# Calculated density of states near the Fermi level, work function and mean nearest-neighbour distance for a set of sheets that contain selenium

Gathered in the table are 6 sheets that contain selenium, together with their density of states near the Fermi level, work function and mean nearest-neighbour distance as calculated with SIESTA 5.4.2 using vdW-DF-cx.

| crystal | form | DOS within 0.2 eV of the Fermi level (states/eV per atom) | work function (eV) | mean nearest-neighbour distance (Å) |
|---|---|---|---|---|
| HfMoSe4 | single layer | 0.56 | 5.75 | 2.600 |
| NbMoSe4 | single layer | 0.66 | 5.59 | 2.572 |
| VMoSe4 | single layer | 0.55 | 5.51 | 2.517 |
| VPt2Se6 | single layer | 0.60 | 5.35 | 2.539 |
| HfTaSe4 | 2 layers | 0.38 | 5.03 | 2.627 |
| ZrTeSe | single layer | 0.32 | 4.90 | 2.759 |

- In most of these crystals a higher density of states near the Fermi level is matched by a larger work function, although this holds as a tendency rather than a rule.
- One pair that goes against it is NbMoSe4 and HfMoSe4. Although NbMoSe4 has the higher density of states near the Fermi level, 0.66 states/eV per atom compared with 0.56 states/eV per atom, its work function of 5.59 eV is smaller than the 5.75 eV of HfMoSe4.
- Averaged over the 3 crystals that contain molybdenum, the work function is 5.62 eV, while the other crystals average 5.09 eV.
- ZrTeSe has the smallest work function in the table, 4.90 eV, whereas that of HfMoSe4, 5.75 eV, is the largest.